Listed are 15 crystals of four elements. For each, mean nearest-neighbour distance, density and net spin moment per atom were calculated with r2SCAN, using the unnamed code.

```
crystal      structure  mean nearest-neighbour distance (Å)  density (g/cm³)  net moment per atom (μB)
TaRuPb2O6       P4/mmm                                2.125             10.2                     0.101
Co3NiCu8Ag4       P3m1                                2.541              9.4                     0.428
Fe2Co3Ni2Pd       Pmmm                                2.472              9.2                     1.622
Ni2Ru2SiGe        P4mm                                2.361              9.2                     0.539
NaGdInHg        P4/nmm                                3.177              8.1                     1.840
Ba2InOsO6        Fm-3m                                2.177              8.0                     0.300
Ba2FeBiO6        Fm-3m                                2.140              7.4                     0.305
HfTi2WO8          Cmmm                                1.982              7.2                     0.167
Ba2AlRuO6        Fm-3m                                2.131              6.7                     0.300
GdY3Cu2O8         Amm2                                2.108              6.5                     0.500
Ba2LaRuO6          R-3                                2.163              6.5                     0.300
Ba2VMnO6          Pmm2                                2.035              6.2                     0.400
La4MnS6O        P6_3mc                                2.534              5.1                     0.417
Ti2NbVO8          Immm                                1.964              4.8                     0.167
Cs2V2I3Br3       P-3m1                                2.990              4.4                     0.600
```

Net spin moment per atom: maximum 1.840 μB for NaGdInHg, minimum 0.101 μB for TaRuPb2O6. A larger net spin moment per atom mostly goes with a larger mean nearest-neighbour distance. One exception: net spin moment per atom is 0.500 μB for GdY3Cu2O8 and 0.300 μB for Ba2InOsO6, while mean nearest-neighbour distance is 2.108 Å for GdY3Cu2O8 and 2.177 Å for Ba2InOsO6, so the mean nearest-neighbour distance of GdY3Cu2O8 is smaller despite its larger net spin moment per atom. The 10 crystals that contain oxygen have a mean net spin moment per atom of 0.296 μB. For the others, the mean is 1.006 μB.